Using VASP and mBJ, we determined the minimum direct gaps of 8 crystals of two elements. The table summarizes these results. All calculations used structures previously relaxed with r2SCAN+rVV10. The mean atomic mass was not a result of the calculations but followed from the chemical formula.

| crystal | structure | minimum direct gap (eV) | mean atomic mass (u) |
|---|---|---|---|
| Se2C | Pa-3 | 2.86 | 57 |
| PbS | Cmcm | 1.75 | 120 |
| MgS | Cmcm | 4.68 | 28 |
| MoO3 | P2_1/m | 3.55 | 36 |
| SnSe | Cmcm | 0.71 | 99 |
| GeSe | Pnma | 1.16 | 76 |
| ZnS | Cmcm | 3.49 | 49 |
| CS2 | rutile | 3.54 | 25 |

The data showed a general tendency for the mean atomic mass to be lower where the minimum direct gap was larger. The tendency did not hold for PbS compared with SnSe: with a larger minimum direct gap (1.75 eV against 0.71 eV), PbS had a higher mean atomic mass, 120 u against 99 u. Among these crystals, the minimum direct gap was largest for MgS, with 4.68 eV, and smallest for SnSe, with 0.71 eV.